This memo reports the longitudinal speed of sound, density, Debye temperature and minimum optical phonon frequency of 8 crystals that contain carbon. All values were calculated with PET-MAD-S 1.6 using UPET.

```
crystal            longitudinal speed of sound (km/s)  density (g/cm³)  elastic Debye temperature (K)  min. optical phonon at Γ (cm⁻¹)
Ta2SiC (Pmm2)                                   5.200             11.7                          366.6                           109.67
TaWCN (Cm)                                      5.952             15.2                          529.0                           167.72
TaVC (P3m1)                                     5.896             10.9                          470.8                           167.56
Ti4AlInC2 (P-6m2)                               7.274              5.1                          606.8                            87.05
Zr4Hf4C3N5 (Cm)                                 6.420             10.0                          557.9                            91.65
Ta2NbC3 (Immm)                                  5.934             12.2                          498.5                            60.08
HfNbCN (P4/mmm)                                 6.449             10.8                          544.5                           135.38
Tl4C3 (R-3m)                                    3.339             10.4                          227.5                            27.29
```

The longitudinal speed of sound ranges from 3.339 km/s for Tl4C3 to 7.274 km/s for Ti4AlInC2. The data indicate that Debye temperature and longitudinal speed of sound tend to increase together. A higher Debye temperature is mostly accompanied by a higher longitudinal speed of sound. One exception is Zr4Hf4C3N5, compared with HfNbCN. Although the Debye temperature of Zr4Hf4C3N5 is higher (557.9 K against 544.5 K), its longitudinal speed of sound (6.420 km/s) is lower than that of HfNbCN (6.449 km/s).